In a series of FLEUR calculations with PBEsol, the degree of spin polarisation near the Fermi level and net spin moment per atom were determined for 7 crystals of space group Pm-3m, and the table summarizes the outcome. Before these calculations, the crystal structures had been relaxed with PBE.

| crystal | degree of spin polarisation (%) | net moment per atom (μB) |
|---|---|---|
| TlCo3N | 40.7 | 0.577 |
| Mn3SnC | 34.8 | 0.654 |
| Mn3AlC | 42.0 | 0.785 |
| Eu3CdO4 | 92.6 | 2.567 |
| Mn3GaC | 40.1 | 0.821 |
| Mn3InC | 47.2 | 1.161 |
| Fe3NiN | 58.5 | 1.584 |

On the whole, the net spin moment per atom is larger where the degree of spin polarisation near the Fermi level is higher, even if not every pair of crystals follows this pattern. An exception to the trend appears when TlCo3N is compared with Mn3SnC. The degree of spin polarisation near the Fermi level of TlCo3N, 40.7 %, is higher than that of Mn3SnC, 34.8 %, and still its net spin moment per atom is smaller, 0.577 μB against 0.654 μB.